In this exercise we look at 11 crystals of space group P6_3mc that contain selenium. Their minimum direct gap and lattice parameter a were calculated with LDA, using CP2K 2026.2, and are listed in the table. The mean atomic mass is not a result of the calculations. It follows directly from the formula.

```
crystal,minimum direct gap (eV),a (Å),mean atomic mass (u)
MoTeSe,1.3,3.3897,100.8
InSe,0.2,3.9809,96.9
Ga2TeSe,0.3,3.8922,86.5
SnSeS,0.8,3.7203,76.6
GaSe,0.8,3.7264,74.3
GaInSeS,0.7,3.7661,73.9
MgCdSe2,1.2,4.2443,73.7
MoSeS,1.7,3.1949,69.0
Al2TeSe,1.2,3.8746,65.1
AlSe,2.0,3.7016,53.0
Al2SeS,2.2,3.6042,41.2
```

A larger lattice parameter a mostly goes with a smaller minimum direct gap in this table. Compare MgCdSe2 with GaInSeS. The lattice parameter a of MgCdSe2 is larger (4.2443 Å against 3.7661 Å), while its minimum direct gap is larger (1.2 eV against 0.7 eV).